Listed here are the minimum direct gaps of 15 crystals of four elements, as obtained from PBE calculations run in Quantum ESPRESSO. The calculations used structures that had first been relaxed with PBEsol. The mean atomic mass in the table is not a result of the calculations. It follows directly from the formula.

| crystal | mean atomic mass (u) | minimum direct gap (eV) |
|---|---|---|
| ZrHfPb2O6 (I4/m) | 78 | 2.335 |
| Sr2HfPbO6 (I4/m) | 66 | 2.508 |
| ZrTi2Pb3O9 (Cmm2) | 64 | 2.639 |
| Lu2YScO6 (R32) | 58 | 3.595 |
| TaBiSb2O10 (Amm2) | 57 | 1.123 |
| Sr2ZrHfO6 (Amm2) | 54 | 3.913 |
| Ba2ZrTiO6 (P4/mmm) | 51 | 2.062 |
| InB2SbN2 (Cm) | 48 | 0.376 |
| BaCaSb4O12 (P-31m) | 48 | 3.107 |
| ScGa3In2N6 (P31m) | 47 | 1.537 |
| La2ScAlO6 (Fm-3m) | 45 | 3.284 |
| Sr2TiSnO6 (I4/m) | 44 | 3.115 |
| Ca2TiSnO6 (Fm-3m) | 34 | 3.307 |
| CaTiMoO6 (P312) | 31 | 2.852 |
| CuAgB2H8 (P3m1) | 17 | 2.612 |

In this table, the minimum direct gap and the mean atomic mass show no clear relation. With a minimum direct gap of 2.639 eV for ZrTi2Pb3O9 and 2.612 eV for CuAgB2H8, the two are almost equal in minimum direct gap. Their mean atomic mass, however, differs clearly: 64 u against 17 u.